Using LDA in VASP, we calculate the band gap, longitudinal speed of sound, Poisson's ratio and shear modulus for each of 6 crystals of space group Cmmm that contain oxygen. The table shows the values.

```
crystal  band gap (eV)  longitudinal speed of sound (km/s)  Poisson's ratio  shear modulus (GPa)
HfSiO4            1.76                               7.845             0.28               143.06
NbAlO4            1.39                               8.947             0.28               123.77
HfGeO4            1.63                               7.061             0.29               121.03
ZrGeO4            1.38                               8.203             0.30               111.17
TiPbO4            0.85                               6.278             0.33                74.00
RhIr3O8           0.00                               6.463             0.35               104.37
```

The Poisson's ratio tends to fall as the band gap rises: where the band gap is larger, the Poisson's ratio is mostly lower. HfGeO4 and NbAlO4 go against this tendency: HfGeO4 has the larger band gap (1.63 eV against 1.39 eV), yet its Poisson's ratio is higher, 0.29 against 0.28. RhIr3O8 gives the smallest band gap we find in this table, 0.00 eV, while HfSiO4 gives the largest band gap, 1.76 eV.